Calculated change in volume per atom and distance to the site's neighbours for point defects in crystals that contain selenium

All values in this table were calculated with optB88-vdW, using SIESTA. It covers the change in volume per atom and distance to the site's neighbours of 11 point defects in crystals that contain selenium.

| crystal | crystal structure | defect | change in volume (%) | mean distance to neighbours (Å) |
|---|---|---|---|---|
| Sn2Se3S | P2_1/m | 12.5% In | -1.843 | 2.7730 |
| CrMoSe2S2 | P3m1 | 12.5% P | -1.692 | 2.4312 |
| TiSnSe4 | P3m1 | As-doped, cell of 24 atoms | -1.077 | 2.5981 |
| Ta2Mo2Se7S | P3m1 | 14.3% As | -0.616 | 2.5565 |
| InAgSe2 | I-42d | 25% Zn | 0.076 | 2.5410 |
| Sn4Se3S5 | P3m1 | 8.33% Bi | 0.563 | 2.8867 |
| Cd6Se5S | P3m1 | Te-doped, cell of 36 atoms | 1.102 | 2.8141 |
| HgSe | P3_221 | Te-doped, cell of 24 atoms | 1.701 | 2.7807 |
| Mo4Te2Se3S3 | P3m1 | 8.33% Sb | 3.032 | 2.7227 |
| Bi5SbTe5Se4 | P3m1 | 25% I | 4.142 | 3.2642 |
| NaLiCu2Se2 | P4mm | 12.5% Br | 13.562 | 3.1573 |

- The upper end of the change in volume per atom range was 13.562 %, for NaLiCu2Se2 with 12.5% Br. The lower end was -1.843 %, for Sn2Se3S with 12.5% In.
- A larger distance to the site's neighbours mostly went together with a larger change in volume per atom.
- Sn2Se3S with 12.5% In and InAgSe2 with 25% Zn went against this trend. Sn2Se3S with 12.5% In had the larger distance to the site's neighbours of the two (2.7730 Å against 2.5410 Å), yet its change in volume per atom was smaller: -1.843 % against 0.076 %.